**Computed formation energy and band gap for a set of crystals of 5 elements**

For 8 crystals of 5 elements, the formation energy and band gap were determined by calculation. The method was LDA and the code was CP2K.

```
crystal              formation energy (eV/atom)  band gap (eV)
CaMgSiCO6 (R3)                            -2.60          4.255
Al3GaTeSeS2 (P1)                          -0.64          1.517
MgCuAgSiSe4 (I-4)                         -0.47          0.587
Sc2AlGa4InAs8 (Pm)                        -0.40          0.503
Bi2Sb6Te6Se5S (Pm)                        -0.19          0.183
AlGa2B3P3N3 (P-62m)                       -0.32          0.172
AlGaIn2AsN3 (Pm)                          -0.47          0.000
GaB3Sb2AsP (Pm)                            0.21          0.000
```

Among the 5 crystals that contain gallium, the mean band gap is 0.438 eV. The remaining crystals have a mean of 1.675 eV. In broad terms, the formation energy tends to be lower where the band gap is larger. One exception is Bi2Sb6Te6Se5S relative to AlGaIn2AsN3. The band gap is 0.183 eV for Bi2Sb6Te6Se5S and 0.000 eV for AlGaIn2AsN3, but the formation energy of Bi2Sb6Te6Se5S, -0.19 eV/atom, is higher than the -0.47 eV/atom of AlGaIn2AsN3.

It is well established that LDA tends to underestimate band gaps relative to experiment.